Calculations with PBEsol in VASP 6.6.1 provide the density and mean nearest-neighbour distance of the 11 crystals that contain ruthenium shown in the table below. The mean atomic mass given in the table is not a result of the calculations but follows directly from the formula.

| crystal | density (g/cm³) | mean nearest-neighbour distance (Å) | mean atomic mass (u) |
|---|---|---|---|
| RbRu4O8 (I4/m) | 6.701 | 2.025 | 47.5 |
| CoNi2Ru3Si3 (I-4m2) | 7.719 | 2.343 | 62.6 |
| Nb4Co4NiRu (P4/mmm) | 9.421 | 2.584 | 76.7 |
| MnCoRu2 (P3m1) | 11.036 | 2.458 | 79.0 |
| Ru2NClF2 (Pmmm) | 5.985 | 2.080 | 48.3 |
| Al2Ni2CuRu (P-4m2) | 6.318 | 2.393 | 56.0 |
| La2Ru6SiGe3 (P-6m2) | 9.229 | 2.582 | 94.2 |
| AgRu (R-3m) | 11.709 | 2.709 | 104.5 |
| Sr2RuS2O2 (I4/mmm) | 5.195 | 2.339 | 53.2 |
| RuRe3 (Imm2) | 19.240 | 2.682 | 164.9 |
| TaRuW (Amm2) | 16.517 | 2.668 | 155.3 |

The mean nearest-neighbour distance is largest for AgRu, at 2.709 Å, and smallest for RbRu4O8, at 2.025 Å. In general, the mean atomic mass increases with the mean nearest-neighbour distance, although the correspondence is not strict. Nb4Co4NiRu departs from this trend. Its mean nearest-neighbour distance is larger than that of MnCoRu2 (2.584 Å against 2.458 Å), yet its mean atomic mass is lower (76.7 u against 79.0 u). Although the mean nearest-neighbour distance of AgRu (2.709 Å) is close to that of RuRe3 (2.682 Å), their mean atomic mass differs markedly: 104.5 u against 164.9 u.